## Density and elastic constant C33 across crystals of space group R-3m

UPET calculations with PET-MAD-S 1.6 give the density and elastic constant C33 of the 8 crystals of space group R-3m listed here.

| crystal | density (g/cm³) | C33 (GPa) |
|---|---|---|
| Ta8C5 | 14.70 | 425 |
| YSc4N5 | 4.72 | 401 |
| LiAu4 | 15.66 | 127 |
| MgAg4Sb2 | 7.90 | 70 |
| GaInSb2 | 6.89 | 69 |
| GeSn4Te5 | 6.28 | 58 |
| SrMgCl4 | 2.83 | 54 |
| Rb4ZnP2 | 2.91 | 36 |

A higher elastic constant C33 tends to go with a higher density. The trend does not hold for YSc4N5 and MgAg4Sb2: with a higher elastic constant C33 (401 GPa against 70 GPa), YSc4N5 has a lower density (4.72 g/cm³ against 7.90 g/cm³). Extremes of elastic constant C33: Ta8C5 at 425 GPa and Rb4ZnP2 at 36 GPa.